Minimum direct gap and electron affinity of single layers

Here we report the minimum direct gap and electron affinity for 8 single layers, all calculated with optB86b-vdW using VASP. The crystal structures come from an earlier relaxation with PBE+D3(BJ).

<table>
<tr><th>crystal</th><th>minimum direct gap (eV)</th><th>electron affinity (eV)</th></tr>
<tr><td>ZnGeBr6</td><td>1.43</td><td>5.6</td></tr>
<tr><td>GeP</td><td>1.73</td><td>4.1</td></tr>
<tr><td>BiI3</td><td>2.63</td><td>4.0</td></tr>
<tr><td>NaGeI3</td><td>2.86</td><td>3.3</td></tr>
<tr><td>MgH2O2</td><td>2.96</td><td>1.7</td></tr>
<tr><td>CaH2O2</td><td>3.40</td><td>1.6</td></tr>
<tr><td>LaIO</td><td>3.40</td><td>3.3</td></tr>
<tr><td>MgCdCl4</td><td>4.20</td><td>3.9</td></tr>
</table>

- The electron affinity ranges from 1.6 eV for CaH2O2 to 5.6 eV for ZnGeBr6.
- As a rule, though not without exceptions, the minimum direct gap is smaller where the electron affinity is larger.
- MgCdCl4 and MgH2O2 run against this tendency: MgCdCl4 has the larger electron affinity (3.9 eV against 1.7 eV), yet its minimum direct gap is larger (4.20 eV against 2.96 eV).
- For the 3 crystals that contain oxygen, the electron affinity averages 2.2 eV, compared with 4.2 eV for the rest.